### Density, formation energy and mean nearest-neighbour distance of crystals that contain antimony

The table below gives the density, formation energy and mean nearest-neighbour distance of 7 crystals that contain antimony. All values come from PET-OMat-S calculations carried out in UPET.

| crystal | structure | density (g/cm³) | formation energy (eV/atom) | mean nearest-neighbour distance (Å) |
|---|---|---|---|---|
| Ba4NbSbS8 | C2/m | 4.255 | −1.43 | 2.69 |
| Al4SbAs3 | Pmm2 | 3.759 | −0.38 | 2.51 |
| Al2Ga2Sb3As | Amm2 | 4.627 | −0.20 | 2.58 |
| Ga3In2Sb4P | R3m | 5.167 | −0.10 | 2.65 |
| Ge4BiSb3Te10 | Pm | 6.019 | −0.09 | 2.85 |
| VSb2 | I4/mcm | 7.994 | −0.06 | 2.84 |
| AlSb2P3 | Imm2 | 4.841 | 0.00 | 2.55 |

The formation energy and the density largely move together: where the formation energy is higher, the density is usually higher too. Compare AlSb2P3 with Ge4BiSb3Te10. The formation energy of AlSb2P3 is higher (0.00 eV/atom against −0.09 eV/atom), while its density is lower (4.841 g/cm³ against 6.019 g/cm³). Among these crystals, AlSb2P3 has the highest formation energy, 0.00 eV/atom, and Ba4NbSbS8 the lowest, −1.43 eV/atom.